# Films with (010) faces that contain phosphorus and their calculated work function and surface energy

For 16 films with (010) faces that contain phosphorus, the following table gives the work function and surface energy as calculated with PBEsol in VASP 6.6.1.

| crystal | crystal structure | film | work function (eV) | surface energy (J/m²) |
|---|---|---|---|---|
| MnFeP2(010) | Pmn2_1 | 10.4 Å | 4.925 | 2.95 |
| TaNb3AsP3(010) | Cm | 5.0 Å | 4.418 | 2.85 |
| TiMoP2(010) | Imm2 | 4.9 Å | 4.448 | 2.75 |
| HfMoP2(010) | Imm2 | 8.6 Å | 4.574 | 2.57 |
| Ru2P(010) | Pnma | 3.8 Å | 4.865 | 2.42 |
| TaNbP2(010) | Pc | 4.7 Å | 4.746 | 2.33 |
| Mn2AsP(010) | Pmc2_1 | 5.9 Å | 3.812 | 2.27 |
| Nb2AsP(010) | Pc | 9.6 Å | 4.013 | 2.18 |
| Co2AsP(010) | Pmn2_1 | 10.4 Å | 4.839 | 1.91 |
| ZrP2(010) | Pnma | 7.0 Å | 4.473 | 1.64 |
| Ni2AsP(010) | C2/m | 5.2 Å | 4.957 | 1.34 |
| AlB2AsP2(010) | Imm2 | 6.9 Å | 4.777 | 1.10 |
| Y2Sc2AlPN4(010) | Imm2 | 9.1 Å | 2.761 | 1.01 |
| NiAsP(010) | Pca2_1 | 16.7 Å | 4.739 | 0.96 |
| In3SbP2(010) | Imm2 | 6.5 Å | 4.612 | 0.68 |
| AlIn2Sb2P(010) | Imm2 | 6.6 Å | 4.663 | 0.59 |

The work function is largest for Ni2AsP(010), at 4.957 eV, and smallest for Y2Sc2AlPN4(010), at 2.761 eV. We find no clear connection between the work function and the surface energy of these crystals. Although HfMoP2(010) and In3SbP2(010) share almost the same work function (4.574 eV and 4.612 eV), their surface energy is clearly different, 2.57 J/m² and 0.68 J/m².